The table below lists longitudinal speed of sound and Young's modulus for 6 crystals of space group Immm, all calculated with PET-MAD-S 1.6 in UPET.

```
crystal    longitudinal speed of sound (km/s)  Young's modulus (GPa)
HfTi2CN2                                  7.5                  403.2
W3MoSi8                                   6.9                  406.9
AlRu3                                     6.4                  319.7
Al2CuAg2                                  4.2                   66.9
Ba3Al2Pb2                                 3.2                   48.8
Rb2CdI3Cl                                 2.5                   16.9
```

Crystals with a higher longitudinal speed of sound tend to have a higher Young's modulus as well. Against the trend, HfTi2CN2 combines a higher longitudinal speed of sound than W3MoSi8 (7.5 km/s versus 6.9 km/s) with a lower Young's modulus (403.2 GPa versus 406.9 GPa). In this set the longitudinal speed of sound is highest for HfTi2CN2 (7.5 km/s) and lowest for Rb2CdI3Cl (2.5 km/s).